### Crystals of space group P-62m compared by density of states near the Fermi level, mean nearest-neighbour distance and formation energy

Below are calculated values of density of states near the Fermi level, mean nearest-neighbour distance and formation energy for 8 crystals of space group P-62m. The calculations used LDA in GPAW. The column of mean atomic mass comes from the formula, not from the calculations.

```
crystal   DOS within 0.2 eV of the Fermi level (states/eV per atom)  mean nearest-neighbour distance (Å)  formation energy (eV/atom)  mean atomic mass (u)
LiGaNi                                                         0.41                               2.4644                     -0.2931                  45.1
Ti6Si2Ge                                                       0.61                               2.5539                     -0.7081                  46.2
W6Si2Ge                                                        0.60                               2.5610                      0.0390                 136.9
ScZnGe                                                         0.78                               2.5788                     -0.5936                  61.0
ScAgGe                                                         0.19                               2.6496                     -0.6679                  75.2
CaCdGe                                                         0.10                               2.8162                     -0.5726                  75.0
CaCdSn                                                         0.13                               2.9661                     -0.5836                  90.4
CaCdPb                                                         0.19                               3.0194                     -0.4822                 119.9
```

CaCdPb has the largest mean nearest-neighbour distance in the table, at 3.0194 Å. LiGaNi has the smallest, at 2.4644 Å. The mean nearest-neighbour distance tends to fall as the density of states near the Fermi level rises. Some crystals do not follow this.

ScZnGe has a higher density of states near the Fermi level than LiGaNi, at 0.78 states/eV per atom against 0.41 states/eV per atom. Yet its mean nearest-neighbour distance is larger, at 2.5788 Å against 2.4644 Å. Along CaCdGe 2.8162 Å, CaCdSn 2.9661 Å, CaCdPb 3.0194 Å, only one element changes, each time to the next one down its group. The mean nearest-neighbour distance grows with each step.